### Films with (010) faces compared by mean nearest-neighbour distance and surface energy

Below are the mean nearest-neighbour distance and surface energy of 9 films with (010) faces. Each value was computed with PET-OMAD-S in UPET.

\begin{tabular}{lrrrr}
\hline
crystal & crystal structure & film & mean nearest-neighbour distance (Å) & surface energy (J/m²) \\
\hline
Pb2Bi2Te5(010) & Cm & 6.3 Å & 2.948 & 0.121 \\
PbTe(010) & NiAs type & 15.5 Å & 3.136 & 0.295 \\
SnPb5Se6(010) & C2/m & 12.9 Å & 2.857 & 0.353 \\
RhPbBi(010) & Ima2 & 6.7 Å & 2.697 & 0.433 \\
Ca2In(010) & Pnma & 10.6 Å & 3.270 & 0.596 \\
AuSe(010) & C2/m & 3.7 Å & 2.416 & 0.601 \\
AlGa2As3(010) & Imm2 & 12.1 Å & 2.439 & 0.632 \\
TiWO4(010) & Cmmm & 6.9 Å & 1.921 & 0.887 \\
RhSi(010) & P2\_1/c & 6.9 Å & 2.348 & 1.900 \\
\hline
\end{tabular}

In most of the table, where the surface energy is higher, the mean nearest-neighbour distance is smaller. Ca2In(010) and Pb2Bi2Te5(010) run against this tendency. Although the surface energy of Ca2In(010) is higher, 0.596 J/m² as against 0.121 J/m², its mean nearest-neighbour distance (3.270 Å) is larger than that of Pb2Bi2Te5(010) (2.948 Å). No crystal in the table exceeds the mean nearest-neighbour distance of Ca2In(010), which is 3.270 Å, and none falls below that of TiWO4(010), which is 1.921 Å. Ca2In(010) and AuSe(010) have nearly the same surface energy (0.596 J/m² and 0.601 J/m²) but clearly different mean nearest-neighbour distances (3.270 Å and 2.416 Å).